Computed with PBE (SIESTA): band gaps for 9 crystals of space group R3. Geometries come from an earlier relaxation with PBEsol. The mean atomic mass is not a computed result, it follows from the formula.

| crystal | band gap (eV) | mean atomic mass (u) |
|---|---|---|
| Co3PtSi4 | 0.00 | 60.53 |
| ZnCdSn2O6 | 1.26 | 51.12 |
| Ni4Si3Ge | 0.00 | 48.96 |
| VFeSb2O6 | 0.00 | 44.63 |
| ZnCdGe2O6 | 1.96 | 41.90 |
| ZnCdSi2O6 | 3.06 | 33.00 |
| Ti2MnCrO6 | 0.00 | 29.87 |
| LiNbO3 | 2.48 | 29.57 |
| AlGaO3 | 3.89 | 28.94 |

A larger band gap usually goes with a lower mean atomic mass. ZnCdSn2O6 and Ti2MnCrO6 go against this: ZnCdSn2O6 has the larger band gap (1.26 eV vs 0.00 eV), yet its mean atomic mass is higher (51.12 u vs 29.87 u). Going down the group (ZnCdSi2O6 3.06 eV, ZnCdGe2O6 1.96 eV, ZnCdSn2O6 1.26 eV), the band gap falls at each step.